For 11 crystals that contain platinum we calculated the densities of states near the Fermi level with AM05 in VASP, and the results are in the table below. All geometries were relaxed with PBEsol beforehand. Unlike the other columns, the mean atomic mass needs no calculation beyond the formula.

```
crystal       structure  mean atomic mass (u)  DOS within 0.2 eV of the Fermi level (states/eV per atom)
Fe6AuPt          P4/mmm                 90.89                                                       1.00
Co3Pt2            P-3m1                113.39                                                       0.99
FeNi2Pt            Pmma                 92.08                                                       0.81
LaPt5            P6/mmm                185.72                                                       0.72
ScNbPt2            Amm2                132.01                                                       0.67
SrPt5            P6/mmm                177.17                                                       0.59
CaPt5            P6/mmm                169.25                                                       0.58
NiPtSiGe         P2_1/m                 88.62                                                       0.36
Pd2Pt3Si3Ge2       Cmmm                102.76                                                       0.36
PdPtSiGe         P2_1/m                100.55                                                       0.28
Pt2SiGe          Pmc2_1                122.72                                                       0.23
```

- For these crystals, knowing the density of states near the Fermi level tells you little about the mean atomic mass.
- Crystals that contain germanium (4 of them) have a mean density of states near the Fermi level of 0.31 states/eV per atom, compared with 0.77 states/eV per atom for the others.
- The highest density of states near the Fermi level in the table belongs to Fe6AuPt (1.00 states/eV per atom), the lowest density of states near the Fermi level to Pt2SiGe (0.23 states/eV per atom).

Calculations like these don't tell us whether all of these crystals can actually be made, and some of them exist only on paper.